This screening covers 11 crystals that contain cobalt. For each crystal, the density and Fermi velocity were computed at the MS2 level using GPAW.

| crystal | structure | density (g/cm³) | mean Fermi velocity (×10⁵ m/s) |
|---|---|---|---|
| CoSi2 | fluorite | 5.03 | 7.68 |
| Ga2CoRu | Heusler | 9.90 | 7.53 |
| HfCo | CsCl type | 12.67 | 5.49 |
| CoPt | P4/mmm | 15.82 | 5.01 |
| AlCoAg | I4mm | 7.97 | 4.66 |
| AlCoCu | I4mm | 7.17 | 4.49 |
| NbCo2Ir | P4/mmm | 13.17 | 3.84 |
| TaCo2Ir | P4/mmm | 16.06 | 3.80 |
| CrCo2Ge | Heusler | 8.76 | 3.54 |
| TiCo2Ir | P4/mmm | 12.21 | 3.44 |
| AlCo | CsCl type | 6.31 | 2.72 |

The density of TaCo2Ir is the highest in this set, at 16.06 g/cm³. At the other end, CoSi2 has a density of 5.03 g/cm³. No clear trend links the Fermi velocity to the density here.